The table below lists the volume per atom, maximum zone-centre phonon frequency without LO shift, minimum optical phonon frequency and density of 15 crystals of four elements. All values were calculated with MACE-MPA-0 in MACE.

```
crystal	structure	volume per atom (Å³)	max. phonon at Γ, no LO shift (cm⁻¹)	min. optical phonon at Γ (cm⁻¹)	density (g/cm³)
Ga3BiAsP	Imm2	25.43	322	50.35	5.70
AlGaB2N4	Cm	8.40	954	179.64	4.31
Ba2YZn4O8	Cmmm	14.53	530	-123.40	5.74
NaCa2Ta3O10	P4/mmm	14.51	919	-113.36	5.77
GaInSbN	P3m1	22.45	457	60.26	5.92
Gd2ScAlO6	P4/mmm	11.79	787	-198.25	6.79
BaNi2BiAs	I4mm	22.97	214	-52.27	7.79
TiCu2SnO6	R3	11.16	618	89.39	5.80
Ca2RuSnO6	P4/mmm	12.89	788	-148.73	5.10
BaMgPCl	P4/nmm	26.76	337	45.63	3.54
Li2PbSb2O7	I4/mmm	12.41	704	17.34	6.43
InAgAuPd3	P3m1	17.10	158	61.82	11.96
Ba2TaFeO6	Fm-3m	13.85	737	116.54	7.28
Cu2PdPtO4	P2/m	11.46	464	55.43	8.92
SrLaGaO4	I4mm	13.62	597	73.82	6.28
```

The volume per atom mostly runs against the maximum zone-centre phonon frequency without LO shift, so that a higher maximum zone-centre phonon frequency without LO shift tends to come with a smaller volume per atom. One exception is NaCa2Ta3O10 compared with Cu2PdPtO4: its maximum zone-centre phonon frequency without LO shift is higher, 919 cm⁻¹ against 464 cm⁻¹, but its volume per atom of 14.51 Å³ is larger than the 11.46 Å³ of Cu2PdPtO4. If only the 9 crystals that contain oxygen are considered, the mean volume per atom is 12.91 Å³. The remaining crystals give a mean of 20.52 Å³.

In the phonon table, a negative frequency stands for an imaginary one. An imaginary frequency means that the structure is not stable in this form.